In this example we look at 11 crystals of space group Pmmm that contain selenium. For each of them the table gives the lattice parameter b and lattice parameter a, all calculated with r2SCAN using the unnamed plane-wave code.

```
crystal      b (Å)  a (Å)
Zr3HfSe8      6.59   4.87
Pb2TeSe       6.38   4.49
Cd2Pb2Te3Se   6.30   4.37
Ge2Pb2Te3Se   6.25   4.37
SnPb3Se2S2    6.03   4.28
Ca3PbSe4      6.02   4.24
Ca3SnSe4      5.98   4.22
Cd2Ge2Te3Se   5.97   4.19
Mg2Cd2Te3Se   5.96   4.16
Ca3GeSe4      5.88   4.15
Cd4Se3S       5.63   3.98
```

The lattice parameter a and the lattice parameter b generally go up together here: where the lattice parameter a is larger, the lattice parameter b is usually larger too.